Density and volume per atom computed for crystals of space group Cm

Listed below are 11 crystals of space group Cm together with their density and volume per atom. All values were obtained from PET-OMat-S calculations performed in UPET 0.3.1.

| crystal | density (g/cm³) | volume per atom (Å³) |
|---|---|---|
| ScInC3N6 | 3.509 | 12.0 |
| Fe3CoNiPd | 8.917 | 12.2 |
| Al4Ga4PN7 | 4.394 | 12.2 |
| Sc2FeSbO6 | 3.635 | 16.6 |
| TiTa2W2 | 15.161 | 17.0 |
| Si3Ge3SnC | 4.499 | 20.0 |
| Mg2Zn2SeS3 | 3.269 | 22.5 |
| MgCdS2 | 3.393 | 24.6 |
| MgCd3Se2S2 | 4.458 | 27.2 |
| Si2Ge3Sn3 | 4.522 | 28.9 |
| GaIn7Sb7P | 5.325 | 34.2 |

Values of the density lie between 3.269 g/cm³, for Mg2Zn2SeS3, and 15.161 g/cm³, for TiTa2W2. No systematic connection between the density and the volume per atom is apparent in these data.

To convert from atomic quantities, divide the mean atomic mass in u by the volume per atom in Å³ and multiply by 1.6605. The result is the density in g/cm³. Si3Ge3SnC and Si2Ge3Sn3 have nearly the same density (4.499 g/cm³ and 4.522 g/cm³) but clearly different values of the volume per atom (20.0 Å³ and 28.9 Å³).